This table gives calculated Young's modulus, Debye temperature and longitudinal speed of sound of 14 crystals that contain molybdenum. The calculations were done with PET-MAD-S 1.6 in UPET.

```
crystal	structure	Young's modulus (GPa)	elastic Debye temperature (K)	longitudinal speed of sound (km/s)
Cu2RuMo	P4/mmm	111	282	4.87
RhIrMo6	Pm-3	211	349	5.10
TaNbMo4	Cmmm	228	370	5.14
NbMo2	Fmmm	199	370	5.24
Ta2WMoCN	P2/m	252	365	5.26
Ta2Mo2CN	P2/m	224	368	5.47
TaWMoN3	R3	366	495	5.94
WMoSiGe	P3m1	340	487	6.14
HfMoC2	P4/mmm	342	515	6.34
RuMoN2	R-3m	271	509	6.63
W2MoSi5Ge	Cm	385	582	6.70
HfNb2MoN4	Pmm2	439	637	6.99
Ti2NbMoC4	P2/m	384	731	8.32
Na2TiMoO6	P4/mmm	257	730	8.68
```

At 439 GPa, the Young's modulus of HfNb2MoN4 is the highest in the table. At 111 GPa, that of Cu2RuMo is the lowest. Most crystals with a higher Young's modulus also have a higher Debye temperature, with some exceptions. The trend does not always hold. TaWMoN3 has a higher Young's modulus than Na2TiMoO6 (366 GPa against 257 GPa), yet its Debye temperature is lower: 495 K compared with 730 K. The tendency likewise fails for Ta2WMoCN and NbMo2. With 252 GPa against 199 GPa, Ta2WMoCN has the higher Young's modulus, while its Debye temperature (365 K) is lower than that of NbMo2 (370 K). For Ta2WMoCN the Young's modulus is 252 GPa, for Na2TiMoO6 it is 257 GPa, almost the same. The Debye temperature, by contrast, is 365 K for Ta2WMoCN and 730 K for Na2TiMoO6.

These results do not establish that all of the crystals can be synthesized, and some exist only as calculated structures.